## Results for crystals of two elements: volume per atom and band gap

The table below lists the volume per atom and band gap of 10 crystals of two elements, calculated with r2SCANh in VASP.

```
crystal,structure,volume per atom (Å³),band gap (eV)
MnO,rock salt,11.0,1.14
AgBr,rock salt,24.2,1.97
GaSb,zinc blende,28.6,0.96
KBr,CsCl type,31.4,5.39
NaI,rock salt,33.7,5.00
KBr,rock salt,35.9,5.71
RbCl,rock salt,36.1,6.25
RbBr,rock salt,41.5,5.52
KCl,zinc blende,43.1,6.04
RbBr,zinc blende,57.9,5.27
```

In general, the volume per atom is larger where the band gap is larger. The trend does not hold for all pairs. The band gap of KBr (rock salt) is larger than that of RbBr (zinc blende) (5.71 eV against 5.27 eV), but its volume per atom is smaller (35.9 Å³ against 57.9 Å³). Separating out the 3 crystals that contain potassium gives a mean band gap of 5.71 eV for this subset and 3.73 eV for the others.